Crystals that contain phosphorus: minimum direct gaps

For 11 crystals that contain phosphorus I calculated the minimum direct gaps with r2SCAN, using VASP 6.6.1, and collected the results below. The geometries used here were relaxed with PBEsol first. The mean atomic mass column isn't a calculated result. It follows directly from the formula.

```
crystal             mean atomic mass (u)  minimum direct gap (eV)
GaInAsP (P3m1)                     72.61                     0.75
Al2InP3 (Imm2)                     43.62                     1.97
CdP4 (P2_1/c)                      47.26                     0.58
In5As4P (R3m)                      90.48                     0.28
AlGa2In2P5 (R3m)                   55.09                     1.36
AlPS4 (I-4)                        31.03                     2.92
Al5As4P (I-4)                      46.56                     2.24
LiZnPO4 (I-4)                      23.90                     5.77
Ba3P2O8 (R-3m)                     46.30                     5.97
Al3Ga2AsP4 (Cm)                    41.92                     2.27
AlGa3As2P2 (P-4m2)                 55.99                     1.63
```

As a rule, though with exceptions, the mean atomic mass is lower where the minimum direct gap is larger. Ba3P2O8 and AlPS4 go against this. Ba3P2O8 has the larger minimum direct gap of the two (5.97 eV against 2.92 eV), yet its mean atomic mass is higher: 46.30 u against 31.03 u.